Sheets that contain antimony compared by mean nearest-neighbour distance and band gap

For 9 sheets that contain antimony, the mean nearest-neighbour distance and band gap were calculated in CP2K at the PBE+D3(BJ) level and are listed below.

```json
[
  {"crystal": "Sb4Te4SeS", "form": "single layer", "mean nearest-neighbour distance (Å)": 2.9148, "band gap (eV)": 0.9},
  {"crystal": "Sb2TeSe2", "form": "single layer", "mean nearest-neighbour distance (Å)": 2.8920, "band gap (eV)": 0.7},
  {"crystal": "InSb3Se6", "form": "single layer", "mean nearest-neighbour distance (Å)": 2.7879, "band gap (eV)": 0.6},
  {"crystal": "Bi3SbTe6", "form": "2 layers", "mean nearest-neighbour distance (Å)": 3.0766, "band gap (eV)": 0.5},
  {"crystal": "BiSbTe3", "form": "2 layers", "mean nearest-neighbour distance (Å)": 3.0727, "band gap (eV)": 0.5},
  {"crystal": "Sb2Te3", "form": "2 layers", "mean nearest-neighbour distance (Å)": 3.0454, "band gap (eV)": 0.4},
  {"crystal": "Sb2Te2S", "form": "2 layers", "mean nearest-neighbour distance (Å)": 2.9237, "band gap (eV)": 0.3},
  {"crystal": "Sb2Se3", "form": "3 layers", "mean nearest-neighbour distance (Å)": 2.8481, "band gap (eV)": 0.2},
  {"crystal": "GaSb", "form": "single layer", "mean nearest-neighbour distance (Å)": 2.5688, "band gap (eV)": 0.0}
]
```

Across these crystals, mean nearest-neighbour distance shows no clear dependence on band gap. The largest mean nearest-neighbour distance in the table belongs to Bi3SbTe6 (3.0766 Å), the smallest to GaSb (2.5688 Å).